### Work function and density of states near the Fermi level of films with (001) faces

The table below lists work function and density of states near the Fermi level for 8 films with (001) faces, all calculated with PBE in CP2K. The crystal structures were relaxed beforehand with PBEsol.

```
crystal,crystal structure,film,work function (eV),DOS within 0.2 eV of the Fermi level (states/eV per atom)
PtRu2(001),Immm,8.2 Å,4.32,1.6
Rh(001),fcc,9.5 Å,5.19,1.5
Ga4Ru3(001),C2/m,4.8 Å,4.22,1.2
Ta2NbSi6(001),C222,6.6 Å,4.34,0.8
Ta2Nb2Mo2C3(001),C2/m,7.0 Å,4.69,0.8
Pd4Se(001),P-42_1c,8.5 Å,4.59,0.7
HfSn(001),P2_13,11.2 Å,3.90,0.6
CoNi2Si6(001),Immm,17.0 Å,4.76,0.2
```

The work function runs from 3.90 eV for HfSn(001) up to 5.19 eV for Rh(001). We see no clear connection between work function and density of states near the Fermi level for these crystals. The work function of PtRu2(001) (4.32 eV) is almost that of Ta2NbSi6(001) (4.34 eV), while the density of states near the Fermi level is 1.6 states/eV per atom for PtRu2(001) and 0.8 states/eV per atom for Ta2NbSi6(001).